# Crystals of space group R-3m that contain silver and their calculated density, band gap and mean nearest-neighbour distance

The density, band gap and mean nearest-neighbour distance of 10 crystals of space group R-3m that contain silver, calculated at the LDA level with Quantum ESPRESSO, are listed in the table. Mean atomic masses were obtained from the formulae rather than from the calculations.

| crystal | density (g/cm³) | mean atomic mass (u) | band gap (eV) | mean nearest-neighbour distance (Å) |
|---|---|---|---|---|
| InAg | 9.6 | 111.34 | 0.00 | 2.895 |
| MgAg | 6.3 | 66.09 | 0.00 | 2.834 |
| In3AgO2 | 6.7 | 80.72 | 0.00 | 2.110 |
| AgSbTe2 | 7.7 | 121.21 | 0.00 | 2.937 |
| AlAg | 7.1 | 67.43 | 0.00 | 2.736 |
| Ag2BrCl | 6.7 | 82.77 | 0.42 | 2.716 |
| AgAu3O2 | 12.2 | 121.80 | 0.74 | 2.048 |
| Cu3AgO2 | 7.0 | 55.08 | 0.78 | 1.865 |
| GaAgO2 | 7.6 | 52.40 | 0.84 | 1.991 |
| Na3AgO2 | 3.1 | 34.81 | 1.37 | 2.055 |

A broad inverse correlation between mean nearest-neighbour distance and band gap is observed, with a larger mean nearest-neighbour distance mostly going together with a smaller band gap. An exception is provided by Na3AgO2 and Cu3AgO2: Na3AgO2 has the larger mean nearest-neighbour distance (2.055 Å against 1.865 Å), yet its band gap is larger (1.37 eV against 0.78 eV). When the crystals are divided according to whether they contain oxygen, mean band gaps of 0.75 eV (for the 5 that do) and 0.08 eV (for the others) are obtained. Similar mean nearest-neighbour distances are obtained for AgAu3O2 and Na3AgO2 (2.048 Å against 2.055 Å), whereas their band gaps are clearly distinct (0.74 eV against 1.37 eV).